For 12 crystals that contain oxygen, the table gives the minimum direct gap and mean nearest-neighbour distance. These are calculated values, obtained with PW91 in GPAW. The mean atomic mass is included for reference and follows from the formula, not from any calculation.

| crystal | mean atomic mass (u) | minimum direct gap (eV) | mean nearest-neighbour distance (Å) |
|---|---|---|---|
| Zr3HfO8 (P-4m2) | 48 | 4.15 | 2.0713 |
| ZrO2 (fluorite) | 41 | 3.78 | 2.2071 |
| Sc2CdO4 (spinel) | 38 | 2.82 | 2.1393 |
| KTaO3 (cubic perovskite) | 54 | 2.76 | 2.1784 |
| CdAl2O4 (spinel) | 33 | 2.71 | 1.9845 |
| BaTiO3 (P4mm) | 47 | 2.35 | 2.0929 |
| SnPbO3 (cubic perovskite) | 75 | 2.21 | 2.2247 |
| Sr2CaMoO6 (Fm-3m) | 41 | 2.10 | 2.1534 |
| HfGeO4 (Cmmm) | 53 | 1.45 | 1.9587 |
| MoTeO6 (P4mm) | 40 | 1.34 | 1.8534 |
| Bi2SeO2 (I4/mmm) | 106 | 1.33 | 2.5330 |
| LiNiIO6 (P312) | 32 | 1.23 | 1.9365 |

We see no clear trend linking the minimum direct gap to the mean nearest-neighbour distance in this set. The crystals MoTeO6 and Bi2SeO2 have nearly the same minimum direct gap, 1.34 eV and 1.33 eV, but clearly different values of mean nearest-neighbour distance, 1.8534 Å and 2.5330 Å. The minimum direct gap is largest for Zr3HfO8, with 4.15 eV, and smallest for LiNiIO6, with 1.23 eV.